# Calculated product of resistivity and mean free path and Drude plasma energy of crystals of two elements

The table lists the product of resistivity and mean free path and Drude plasma energy of 7 crystals of two elements, calculated with PBEsol in VASP 6.6.1. The calculations start from structures that had already been relaxed with PBE. The mean atomic mass is determined by the formula and is independent of the calculations.

| crystal | resistivity × mean free path (×10⁻¹⁶ Ω m²) | mean atomic mass (u) | Drude plasma energy (eV) |
|---|---|---|---|
| ScCu (CsCl type) | 9.883 | 54.25 | 5.1 |
| HfH2 (I4/mmm) | 18.959 | 60.17 | 3.9 |
| ZnCu (CsCl type) | 7.230 | 64.46 | 9.6 |
| YCu (CsCl type) | 11.689 | 76.23 | 5.0 |
| CuPd (CsCl type) | 9.373 | 84.98 | 5.7 |
| NbMo (CsCl type) | 6.450 | 94.43 | 8.2 |
| NbIr (P4/mmm) | 5.922 | 142.56 | 7.7 |

A larger product of resistivity and mean free path tends to go with a lower Drude plasma energy, although not in every case. ZnCu has a larger product of resistivity and mean free path than NbIr (7.230 ×10⁻¹⁶ Ω m² against 5.922 ×10⁻¹⁶ Ω m²), yet its Drude plasma energy is higher, at 9.6 eV against 7.7 eV. The product of resistivity and mean free path is largest for HfH2, with 18.959 ×10⁻¹⁶ Ω m², and smallest for NbIr, with 5.922 ×10⁻¹⁶ Ω m².